**Computed band gap and formation energy for a set of crystals of space group C2/m that contain lead**

The band gap and formation energy given here for 9 crystals of space group C2/m that contain lead were obtained by calculation, with PBEsol as the method and VASP as the code.

```
crystal       band gap (eV)  formation energy (eV/atom)
Ag2SnPbS4              0.00                      -0.300
Ge3Pb                  0.00                       0.194
InPb                   0.00                       0.004
SiSnPb                 0.00                       0.243
Pb7Se2S5               0.19                      -0.544
GePb2C3                0.00                       1.011
Pb7Se5S2               0.16                      -0.539
MnPb2S3                0.00                      -0.471
Ba3Nb4Pb3S16           1.49                      -1.031
```

For most pairs of crystals in the table, the one whose band gap is larger has the lower formation energy. Among all entries, GePb2C3 shows the highest formation energy and Ba3Nb4Pb3S16 the lowest formation energy, with values of 1.011 eV/atom and -1.031 eV/atom respectively.